Minimum direct gap, mean nearest-neighbour distance and effective electron mass for a set of crystals of space group I-4

Calculations with PBE+D3 in CP2K 2026.2 gave the minimum direct gap, mean nearest-neighbour distance and effective electron mass of 8 crystals of space group I-4, which are listed here.

```
crystal,minimum direct gap (eV),mean nearest-neighbour distance (Å),electron mass (mₑ)
BPO4,7.6,1.49,0.585
AlPO4,5.8,1.58,0.544
GaPO4,4.9,1.60,0.564
Al2CuAgS4,1.7,2.30,0.214
ZnIn2S4,1.5,2.40,0.183
LiIn2AgSe4,0.8,2.55,0.112
AlInCu2Te4,0.4,2.62,0.052
LiIn2AgTe4,0.8,2.74,0.093
```

The mean nearest-neighbour distance ranges from 1.49 Å for BPO4 to 2.74 Å for LiIn2AgTe4. As a rule, though with exceptions, the crystals with a larger minimum direct gap have a smaller mean nearest-neighbour distance. The tendency does not hold for LiIn2AgTe4 and AlInCu2Te4. The minimum direct gap of LiIn2AgTe4 is larger, 0.8 eV against 0.4 eV, but its mean nearest-neighbour distance, 2.74 Å, is larger than that of AlInCu2Te4, 2.62 Å. Down one group of the periodic table, the series BPO4 1.49 Å, AlPO4 1.58 Å, GaPO4 1.60 Å shows a mean nearest-neighbour distance that rises step by step.

Some of these crystals exist only on paper, and calculations of this type do not tell whether all of them can be made.